Calculated density, formation energy and mean nearest-neighbour distance across crystals that contain silicon

Using PBE in VASP 6.6.1, we calculated the density, formation energy and mean nearest-neighbour distance of 11 crystals that contain silicon, and the results are listed below. For mean atomic mass, the formula is all that is needed, so this column is not a calculated property.

```
crystal,structure,density (g/cm³),mean atomic mass (u),formation energy (eV/atom),mean nearest-neighbour distance (Å)
Mg2SiGeN4,Pc,3.7,26,-0.88,1.8535
Si4GeSn2C5,Pm,4.8,40,0.29,1.9748
Si2GeSn2C3,Fmm2,5.3,50,0.49,2.0663
Zr3Hf3SiN7,I4mm,9.5,67,-1.42,2.1807
CoNi2PtSi2Ge2,Pm,8.7,72,-0.42,2.3367
FeSi,CsCl type,6.6,42,-0.49,2.3899
Si4GePb,P3m1,4.5,65,0.22,2.4184
Mo2SiP,P-6m2,7.1,63,-0.51,2.4676
HfTa3Si4,Pm,10.9,104,-0.50,2.5276
HfTa3Si3Ge,Pm,11.3,110,-0.41,2.5518
Ti3Mo3SiGe2,P-62m,7.1,67,-0.51,2.5729
```

Of all entries, Si2GeSn2C3 has the highest formation energy at 0.49 eV/atom, and Zr3Hf3SiN7 has the lowest formation energy at −1.42 eV/atom. There is no obvious link between density and formation energy among these crystals. Splitting the table, the 7 entries that contain germanium come out at a mean formation energy of −0.17 eV/atom, compared with −0.73 eV/atom for the remainder.